### Effective hole mass and band gap of crystals of four elements

Calculated effective hole mass and band gap are tabulated for 6 crystals of four elements. Calculations were done with revPBE in ABINIT. Prior to these calculations, all structures had been relaxed with PBE. The mean atomic mass column is fixed by composition and is not a result of the calculations.

```
crystal              hole mass (mₑ)  band gap (eV)  mean atomic mass (u)
HfSi2GeO8 (I-4m2)              2.21            1.3                    36
Li2TaNbO6 (R3)                 1.86            4.2                    38
Mg3Zn2CdSe6 (P3m1)             0.48            1.3                    66
NbInPb2O6 (Amm2)               0.81            2.7                    72
Al3InSb2As2 (Cmm2)             0.15            0.5                    74
Cs2RbSn3Br9 (P-3m1)            0.07            0.7                    95
```

At 2.21 mₑ, the effective hole mass of HfSi2GeO8 is the largest in the table. The smallest is that of Cs2RbSn3Br9, at 0.07 mₑ. A larger effective hole mass mostly goes with a lower mean atomic mass here. Against this trend, the mean atomic mass of NbInPb2O6 (72 u) is higher than that of Mg3Zn2CdSe6 (66 u), even though the effective hole mass of NbInPb2O6 (0.81 mₑ) is larger than that of Mg3Zn2CdSe6 (0.48 mₑ). Averaged over the 3 crystals that contain oxygen, the effective hole mass is 1.63 mₑ. Over the remaining crystals it is 0.23 mₑ. Measured band gaps are usually larger than those calculated with revPBE. It is not shown by calculations of this kind that all these crystals can be made. Some have only been described on paper.